The minimum direct gap, layer spacing and ionisation energy in this table come from LDA calculations in GPAW 26.7.0 and cover 7 sheets that contain tellurium.

| crystal | form | minimum direct gap (eV) | layer spacing (Å) | ionisation energy (eV) |
|---|---|---|---|---|
| WTeSe | 2 layers | 1.5 | 6.4249 | 4.324 |
| MoTeSe | 2 layers | 1.4 | 6.3806 | 4.357 |
| Bi2Te3 | 2 layers | 0.5 | 9.9765 | 5.169 |
| Bi2TeSe2 | 3 layers | 0.5 | 9.4836 | 5.599 |
| MoTe2 | parallel, Te over Te | 1.2 | 7.7672 | 5.135 |
| Bi2Te2Se | turned 180°, Te over Te | 0.8 | 10.9118 | 5.352 |
| GaTe | 3 layers | 1.0 | 8.1819 | 4.829 |

Sorting by layer spacing puts the crystals roughly, but not exactly, in order of falling minimum direct gap. Bi2Te2Se does not fit the trend. Compared with Bi2TeSe2, its layer spacing is larger (10.9118 Å against 9.4836 Å), while its minimum direct gap is larger (0.8 eV against 0.5 eV). Layer spacing ranges from 6.3806 Å for MoTeSe up to 10.9118 Å for Bi2Te2Se.